Crystals of space group P4/mmm that contain platinum compared by formation energy and volume per atom

This table holds calculated values of formation energy and volume per atom for 10 crystals of space group P4/mmm that contain platinum. The calculations used PBEsol and were run in GPAW. The mean atomic mass is not a result of the calculations. It follows directly from the formula.

```
crystal     formation energy (eV/atom)  volume per atom (Å³)  mean atomic mass (u)
Ti2CuPt                        -0.4588                  14.7                  88.6
Co2NiPt                        -0.0516                  11.8                  92.9
AlCu9Pt2                       -0.1517                  12.3                  82.4
MnCo6Pt                         0.0564                  11.0                  75.5
Cd3PtTeSe3                     -0.2675                  21.9                 112.1
Fe2PtRu                        -0.0137                  12.8                 102.0
LuCd2Pt                        -0.4843                  19.7                 148.7
Hg3PtTeSe3                     -0.0439                  22.4                 145.2
MnFe6Pt                         0.0292                  11.8                  73.1
Zn3PtTeSe3                     -0.2856                  19.0                  94.5
```

In most pairs of crystals, the one with the larger volume per atom also has the higher mean atomic mass. An exception appears between AlCu9Pt2 (volume per atom 12.3 Å³, mean atomic mass 82.4 u) and Co2NiPt (volume per atom 11.8 Å³, mean atomic mass 92.9 u). The volume per atom is larger for AlCu9Pt2, but its mean atomic mass is lower. Along Zn3PtTeSe3 19.0 Å³, Cd3PtTeSe3 21.9 Å³, Hg3PtTeSe3 22.4 Å³, where a single element moves down its group, the volume per atom rises steadily.